I ran LDA calculations in GPAW for 16 crystals that contain silicon and collected their densities of states near the Fermi level in the table below. The crystal structures were relaxed beforehand with PBEsol. Mean atomic masses are taken from the formulas, not from the calculations.

| crystal | structure | DOS within 0.2 eV of the Fermi level (states/eV per atom) | mean atomic mass (u) |
|---|---|---|---|
| Ag6SiSb | Pmm2 | 0.25 | 99.6 |
| Ru2SiGe | Pmn2_1 | 0.70 | 75.7 |
| CrSi | P2_13 | 1.05 | 40.0 |
| ZrSiSnC | Pmn2_1 | 0.57 | 62.5 |
| ZrNiPt2Si4 | Pm | 0.54 | 81.6 |
| Zr3PtSi4 | Pm | 0.50 | 72.6 |
| Ta2Nb2Si3Ge | Pm | 0.41 | 88.1 |
| NiPt3Si4 | R3 | 0.34 | 94.5 |
| NiPtSi2 | Pmc2_1 | 0.24 | 77.5 |
| Pd2SiGe | Pmma | 0.24 | 78.4 |
| ZrNi2PtSi4 | Pm | 0.38 | 64.5 |
| Pt2SiGe | Pmma | 0.17 | 122.7 |
| Ni3PtSi2Ge2 | Pm | 0.30 | 71.6 |
| Ni2PtIrSi2Ge2 | Pm | 0.26 | 88.3 |
| CoSiGe | P-62m | 0.70 | 53.2 |
| PtIrSi2 | Pmn2_1 | 0.13 | 110.9 |

CrSi has the highest density of states near the Fermi level in the table, at 1.05 states/eV per atom, and PtIrSi2 the lowest density of states near the Fermi level, at 0.13 states/eV per atom. Crystals with a higher density of states near the Fermi level tend to have a lower mean atomic mass, though not in every case. I find that ZrNiPt2Si4 and Ni3PtSi2Ge2 break the tendency. ZrNiPt2Si4 has the higher density of states near the Fermi level (0.54 states/eV per atom to 0.30 states/eV per atom), while its mean atomic mass, 81.6 u, is higher than that of Ni3PtSi2Ge2, 71.6 u.